Crystals of space group Fm-3m and their minimum optical phonon frequency, volume per atom and minimum direct gap

Below you'll find 6 crystals of space group Fm-3m with their minimum optical phonon frequency, volume per atom and minimum direct gap. These are calculated values. The method was PBE, run in VASP 6.6.1.

```
crystal,min. optical phonon at Γ (cm⁻¹),volume per atom (Å³),minimum direct gap (eV)
Cs2LiInBr6,19.55,34.12,1.57
K2PtCl6,-26.86,27.81,1.78
Rb2SiF6,56.21,17.73,6.98
Ba2TaBiO6,-135.56,16.40,2.68
Ca2ZrHfO6,-228.81,13.97,3.47
BiF3,-140.97,12.09,4.12
```

Crystals with a higher minimum optical phonon frequency mostly have a larger volume per atom as well. It is a tendency, not a strict rule. Rb2SiF6 and Cs2LiInBr6 go against this. Rb2SiF6 has the higher minimum optical phonon frequency, 56.21 cm⁻¹ against 19.55 cm⁻¹. Yet its volume per atom is smaller, 17.73 Å³ against 34.12 Å³. The volume per atom of Cs2LiInBr6 is the largest here, 34.12 Å³. The volume per atom of BiF3 is the smallest, 12.09 Å³. The phonon frequencies are listed in the table. Imaginary frequencies appear there with a negative sign. A structure with such a frequency is not stable in this form.